The table below collects the electron affinity, band gap and ionisation energy for 7 films with (010) faces, computed with TPSS in VASP 6.6.1. One thing to keep in mind is that the structures were relaxed beforehand with a different method, PBEsol.

| crystal | crystal structure | film | electron affinity (eV) | band gap (eV) | ionisation energy (eV) |
|---|---|---|---|---|---|
| BiSbTe2Se(010) | Cm | 8.5 Å | 4.172 | 0.49 | 4.663 |
| Ge2TeS(010) | Cm | 11.9 Å | 4.026 | 0.75 | 4.776 |
| Al4Sb3As(010) | Cm | 8.6 Å | 4.196 | 0.82 | 5.019 |
| AlGa2In2P5(010) | Imm2 | 6.0 Å | 4.917 | 0.25 | 5.171 |
| AlBN2(010) | Pmc2_1 | 15.0 Å | 3.042 | 2.15 | 5.193 |
| GeSe2(010) | Fdd2 | 9.8 Å | 4.536 | 1.21 | 5.744 |
| HfTiO4(010) | P2_12_12 | 10.1 Å | 3.769 | 2.99 | 6.754 |

- Nothing in the table has an ionisation energy above that of HfTiO4(010), 6.754 eV, or below that of BiSbTe2Se(010), 4.663 eV.
- On the whole, band gap and ionisation energy go up together, in the sense that crystals whose band gap is larger mostly have a higher ionisation energy.
- One exception is Ge2TeS(010) against AlGa2In2P5(010): Ge2TeS(010) has the larger band gap (0.75 eV against 0.25 eV), yet its ionisation energy is lower, 4.776 eV against 5.171 eV.